**Crystals that contain hafnium: volume per atom, density and formation energy**

In the table below, 9 crystals that contain hafnium are listed together with their volume per atom, density and formation energy, which were calculated with SevenNet-0+D3(BJ) using SevenNet.

```
crystal    structure  volume per atom (Å³)  density (g/cm³)  formation energy (eV/atom)
ZrHfCl8           P2                 26.74            3.435                     -1.9859
HfSnPb2O6       C2/m                 13.80            9.716                     -2.1182
HfAl2PbO6     P4/mmm                 10.25            8.681                     -2.6212
BaHfAl2O6        R32                 10.83            7.141                     -3.0112
Sc2ZrHfO7     Cmc2_1                 12.90            5.518                     -3.3348
Sr2HfTiO6     P4/mmm                 13.00            6.354                     -3.3704
MgHf2O5         Cmcm                 13.27            7.215                     -3.4011
Zr3HfO8         C2/c                 11.35            7.071                     -3.4583
HfO2        I4_1/amd                 14.05            8.293                     -3.6142
```

The volume per atom and the density do not appear to be related in any clear way here. Density equals mean atomic mass over volume per atom. If the mass is given in u and the volume in Å³, a factor of 1.6605 converts the result to g/cm³. In this set, the density is highest for HfSnPb2O6 and lowest for ZrHfCl8, with values of 9.716 g/cm³ and 3.435 g/cm³.